Below are the density and bulk modulus of 12 crystals of three elements. None of these numbers are measured. They come from PET-OMAD-S calculations done in UPET 0.3.1.

```
crystal,density (g/cm³),bulk modulus (GPa)
AlInPt (half-Heusler),9.567,112.91
ZrTiN2 (R-3m),6.582,242.47
MgCd2S3 (P3m1),3.983,58.34
SiGe4Sn (I-4m2),5.035,61.12
Be5CdSe6 (P3m1),4.714,68.82
Y3Mg2Sn (P-3m1),4.675,48.66
La2Sc2Si3 (P-6m2),3.833,56.79
YVB4 (Pmmm),5.234,192.68
ScTi6Ta (P-6m2),6.107,109.75
YSc5N6 (C2/m),4.713,192.52
Zr2HfN3 (Immm),9.580,250.23
ScTaB4 (Pmmm),8.086,222.33
```

At the top end of the density column sits Zr2HfN3 with 9.580 g/cm³. At the bottom end sits La2Sc2Si3 with 3.833 g/cm³. Crystals with a higher density tend to have a higher bulk modulus as well, though this is a tendency rather than a strict rule.

An example that does not fit is AlInPt against ZrTiN2: 9.567 g/cm³ against 6.582 g/cm³ in density, but 112.91 GPa against 242.47 GPa in bulk modulus, so the bulk modulus of AlInPt is lower. AlInPt and Zr2HfN3 have nearly the same density (9.567 g/cm³ and 9.580 g/cm³), but their bulk moduli differ clearly, at 112.91 GPa and 250.23 GPa.